Table of mean nearest-neighbour distance and surface energy for films that contain germanium

I calculated the mean nearest-neighbour distance and surface energy of 11 films that contain germanium with PET-OMAD-S in UPET, and the table below lists the results.

```
crystal         crystal structure    film  mean nearest-neighbour distance (Å)  surface energy (J/m²)
GePb2(100)                  I-4m2   4.7 Å                               2.9080                  0.270
GeSn4Te5(100)                  I4  14.7 Å                               2.9329                  0.318
LiGe(110)                  I4_1/a  10.5 Å                               2.6036                  0.527
SiGe5C2(11-20)               P3m1   3.6 Å                               2.0416                  0.652
Ge3C(11-20)                P6_3mc   5.5 Å                               2.0692                  0.809
GeSnN2(010)                  Ima2   3.8 Å                               1.8681                  1.137
PdGe(001)                    Pnma   6.2 Å                               2.4748                  1.272
MgGeN2(010)                Pna2_1   6.6 Å                               1.8599                  1.755
TiNbGe2(100)                 Cmmm   3.6 Å                               2.5910                  1.902
SiGeO4(100)                Pmn2_1   4.2 Å                               1.6910                  2.307
Si2GeC5(010)                   Cm   4.5 Å                               1.6478                  2.340
```

Of all entries, Si2GeC5(010) comes out with the highest surface energy (2.340 J/m²), while GePb2(100) has the lowest (0.270 J/m²). Where the mean nearest-neighbour distance is larger, the surface energy tends to be lower, with some exceptions. An exception I find is TiNbGe2(100), whose mean nearest-neighbour distance (2.5910 Å) is larger than that of SiGe5C2(11-20) (2.0416 Å) while its surface energy (1.902 J/m²) is higher than that of SiGe5C2(11-20) (0.652 J/m²). I note that LiGe(110) and TiNbGe2(100) share nearly the same mean nearest-neighbour distance (2.6036 Å, 2.5910 Å) but differ clearly in surface energy (0.527 J/m², 1.902 J/m²). Mean surface energy: 1.766 J/m² over the 3 crystals that contain silicon, 0.999 J/m² over the rest.